For each of 15 films with (11-20) faces, the following table gives the work function and surface energy as calculated with PBE in GPAW.

| crystal | crystal structure | film | work function (eV) | surface energy (J/m²) |
|---|---|---|---|---|
| Ca2P(11-20) | R-3m | 14.6 Å | 2.942 | 0.64 |
| Y3C2I(11-20) | P-3m1 | 5.6 Å | 2.998 | 1.34 |
| Nb3VC2(11-20) | P3m1 | 9.3 Å | 3.330 | 2.93 |
| TaWN2(11-20) | P3m1 | 7.7 Å | 3.676 | 1.17 |
| InAg3(11-20) | P-6m2 | 9.2 Å | 4.064 | 0.56 |
| ScGaAu(11-20) | P6_3mc | 4.4 Å | 4.178 | 1.21 |
| Zn(11-20) | hcp | 9.2 Å | 4.201 | 1.03 |
| TaC(11-20) | P6_3mc | 8.6 Å | 4.316 | 2.19 |
| CuAuSnBi(11-20) | P3m1 | 8.9 Å | 4.367 | 0.55 |
| NiCu(11-20) | R-3m | 3.8 Å | 4.469 | 1.92 |
| AgAu(11-20) | WC type | 10.2 Å | 4.515 | 0.89 |
| SiC(11-20) | R-3m | 7.7 Å | 4.826 | 2.40 |
| Ir(11-20) | hcp | 8.3 Å | 5.016 | 2.73 |
| PtTe2(11-20) | CdI2 type | 6.1 Å | 5.042 | 0.62 |
| Co2PBr(11-20) | P-6m2 | 6.5 Å | 5.154 | 0.55 |

With 5.154 eV, Co2PBr(11-20) shows the largest work function in the table, while the smallest work function, 2.942 eV, belongs to Ca2P(11-20). Within this set, the work function does not follow the surface energy in any obvious way.